The band gap and electron affinity of films that contain oxygen

What follows is a table of band gap and electron affinity for 11 films that contain oxygen, all of it calculated with r2SCAN in GPAW. All structures were first relaxed with PBEsol, and the calculations start from those.

| crystal | crystal structure | film | band gap (eV) | electron affinity (eV) |
|---|---|---|---|---|
| Y3GaO6(0001) | – | 10 Å, Ga at the surface | 4.50 | 2.185 |
| SiO2(0001) | P3_221 | 10.9 Å | 4.44 | 4.253 |
| HfO2(100) | P4_2/nmc | 10.7 Å | 4.29 | 1.677 |
| LuNbO4(110) | I4_1/amd | 10.1 Å | 4.22 | 3.526 |
| Lu2O3(10-11) | P-3m1 | 8.1 Å | 3.91 | 1.815 |
| Al3GaO6(11-20) | R-3 | 9.7 Å | 3.82 | 3.921 |
| TiGe2O6(001) | C2/c | 5.2 Å | 3.34 | 4.571 |
| BiVO4(001) | I4_1/a | 5.8 Å | 2.94 | 4.621 |
| Mg3Ge2O5(001) | – | 10 Å, Ge at the surface | 2.20 | 3.129 |
| GeSnO4(010) | Cmmm | 6.6 Å | 1.84 | 6.215 |
| Hf3Se2O4(001) | – | 8 Å, Se at the surface | 1.27 | 4.832 |

If I sort the table by band gap, Y3GaO6(0001) comes out on top at 4.50 eV and Hf3Se2O4(001) at the bottom at 1.27 eV. I see a general tendency for the electron affinity to be smaller when the band gap is larger. It is a tendency, not a law. The tendency does not hold for SiO2(0001) compared with Lu2O3(10-11). Although the band gap of SiO2(0001) is larger (4.44 eV against 3.91 eV), its electron affinity, 4.253 eV, is larger than the 1.815 eV of Lu2O3(10-11). I find Y3GaO6(0001) and SiO2(0001) close in band gap (4.50 eV and 4.44 eV) but well apart in electron affinity (2.185 eV and 4.253 eV).